Below are 14 crystals that contain copper with their density of states near the Fermi level, mean nearest-neighbour distance, density and Fermi velocity, all computed with PBE+D3(BJ) using VASP.

| crystal | structure | DOS within 0.2 eV of the Fermi level (states/eV per atom) | mean nearest-neighbour distance (Å) | density (g/cm³) | mean Fermi velocity (×10⁵ m/s) |
|---|---|---|---|---|---|
| MgCu2 | P6/mmm | 0.3 | 2.514 | 6.116 | 10.28 |
| CuO | P4_2/mmc | 0.6 | 1.945 | 6.033 | 2.92 |
| LaCu2 | P6/mmm | 0.6 | 2.690 | 7.429 | 5.27 |
| MgCuO2 | Amm2 | 0.4 | 2.015 | 4.905 | 3.39 |
| CuCl2 | R-3m | 1.1 | 2.420 | 3.795 | 1.45 |
| CuBiSe2 | P3m1 | 0.4 | 2.516 | 6.780 | 4.01 |
| AlCuBrN | R3m | 0.4 | 2.050 | 4.634 | 3.17 |
| In2Cu | I4/mmm | 0.4 | 2.835 | 8.162 | 12.40 |
| LiCu2 | P6/mmm | 0.3 | 2.403 | 6.175 | 9.99 |
| CuSe | zinc blende | 0.8 | 2.350 | 5.925 | 5.34 |
| Cu2PI | P3m1 | 0.6 | 2.300 | 5.557 | 4.51 |
| Ga2Cu | P4/mmm | 0.3 | 2.512 | 7.399 | 10.68 |
| ZnCu | CsCl type | 0.2 | 2.526 | 8.630 | 13.57 |
| CuO | rock salt | 0.7 | 2.103 | 7.104 | 4.61 |

The mean nearest-neighbour distance ranges from 1.945 Å for CuO (P4_2/mmc) to 2.835 Å for In2Cu. Crystals with a higher density tend to have a larger mean nearest-neighbour distance. The tendency fails for CuO (P4_2/mmc) compared with CuCl2. Its density is higher (6.033 g/cm³ against 3.795 g/cm³), but its mean nearest-neighbour distance is smaller (1.945 Å against 2.420 Å). With almost equal densities, 6.116 g/cm³ for MgCu2 and 6.033 g/cm³ for CuO (P4_2/mmc), the two crystals still differ clearly in mean nearest-neighbour distance: 2.514 Å against 1.945 Å.